### Calculated effective electron mass and band gap for crystals that contain zinc

Here are 10 crystals that contain zinc, each with its effective electron mass and band gap as calculated by PBE+D3(BJ). The calculations were run in VASP 6.6.1. These calculations start from structures that had already been relaxed, using PBEsol rather than the method applied here.

| crystal | structure | electron mass (mₑ) | band gap (eV) |
|---|---|---|---|
| MgZnSi2O6 | R3 | 0.4 | 4.6 |
| ZnHgSeSO8 | Pm | 0.4 | 1.9 |
| Mg3Zn2CdO6 | P3m1 | 0.3 | 1.6 |
| ZnCdSiO4 | Imma | 0.2 | 1.2 |
| ZnCdGeO4 | Imma | 0.2 | 0.7 |
| InGaZnO4 | R3m | 0.2 | 1.3 |
| MgZn2CdS4 | P3m1 | 0.2 | 1.9 |
| MgZn2CdO4 | R3m | 0.2 | 0.6 |
| Zn5CdTeSeS4 | Cm | 0.1 | 1.0 |
| Zn5CdTe2S4 | Cm | 0.1 | 0.8 |

The band gap ranges from 0.6 eV for MgZn2CdO4 up to 4.6 eV for MgZnSi2O6. The band gap and the effective electron mass are broadly linked, in that crystals with a larger band gap mostly show a larger effective electron mass. Compare Zn5CdTeSeS4 and MgZn2CdO4: the band gap is larger for Zn5CdTeSeS4 (1.0 eV, against 0.6 eV), while the effective electron mass is smaller (0.1 mₑ, against 0.2 mₑ). If we separate the 7 crystals that contain cadmium from the rest, the mean band gap comes to 1.1 eV for that group and 2.6 eV for the others.

It is well known that PBE+D3(BJ) tends to give band gaps below the measured values.